Computed density, elastic constant C12, mean nearest-neighbour distance and elastic constant C13 across crystals of space group P6_3/mmc

This table summarizes density, elastic constant C12, mean nearest-neighbour distance and elastic constant C13 of 15 crystals of space group P6_3/mmc, as computed at the PBEsol level with VASP 6.6.1.

```
crystal  density (g/cm³)  C12 (GPa)  mean nearest-neighbour distance (Å)  C13 (GPa)
WN2                 12.4     197.69                                 1.63      222.8
ZrOs2               15.8     225.25                                 2.70      211.1
MoN2                 7.4     189.21                                 1.61      207.6
Pd                  12.1     191.28                                 2.74      153.3
Nb2BAs               7.8     124.01                                 2.37      147.4
Hf2RuC              13.3     108.34                                 2.39      140.0
GaInO3               6.7     152.57                                 1.99      133.6
MgHfSi               7.4      85.99                                 2.70       68.8
Zr2HfC               8.7      79.98                                 2.52       67.5
SrAuSb               8.2      61.93                                 2.96       23.6
LiAlC                2.2     149.78                                 2.18       22.4
Li3Ag                3.3      20.02                                 2.77       14.5
HgP2                 6.7      24.14                                 2.57       13.0
Ca                   1.6      15.42                                 3.85        6.7
Cs2Se                4.8      22.69                                 3.58        6.1
```

The data show a tendency for elastic constant C13 to be higher where elastic constant C12 is higher. An exception is LiAlC, whose elastic constant C12 of 149.78 GPa exceeds that of MgHfSi (85.99 GPa), yet whose elastic constant C13 (22.4 GPa) is lower than that of MgHfSi (68.8 GPa). The elastic constant C12 barely separates GaInO3 (152.57 GPa) from LiAlC (149.78 GPa), whereas the elastic constant C13 does (133.6 GPa versus 22.4 GPa).